Minimum direct gap and electron affinity of films with (11-20) faces that contain phosphorus

The data cover 10 films with (11-20) faces that contain phosphorus. For each one the table gives the minimum direct gap and electron affinity. We calculated them with LDA, using SIESTA. Before these calculations, all structures had been relaxed with PBEsol.

```
crystal            crystal structure   film  minimum direct gap (eV)  electron affinity (eV)
ZnGeAsP(11-20)                   R3m  7.8 Å                      0.7                    4.79
AlGa4P5(11-20)                   R3m  3.8 Å                      2.1                    3.83
GaBP2(11-20)                    P3m1  7.0 Å                      1.1                    4.40
NaLi5P2(11-20)                  P3m1  8.6 Å                      1.0                    2.41
Al2GaAs2P(11-20)                P3m1  7.9 Å                      1.4                    4.35
Ga4InP5(11-20)                   R3m  3.9 Å                      2.0                    3.80
Al3In2AsP4(11-20)                R3m  6.0 Å                      0.5                    4.98
Ga2AsP(11-20)                    R3m  5.9 Å                      0.5                    5.05
Al2AsP(11-20)                    R3m  7.9 Å                      1.5                    4.40
AlGa2In2P5(11-20)                R3m  6.0 Å                      0.6                    4.95
```

Crystals with a larger minimum direct gap mostly have a smaller electron affinity. There are exceptions. Al2AsP(11-20) is an exception. Its minimum direct gap is larger than that of NaLi5P2(11-20) (1.5 eV against 1.0 eV). Yet its electron affinity is larger: 4.40 eV against 2.41 eV.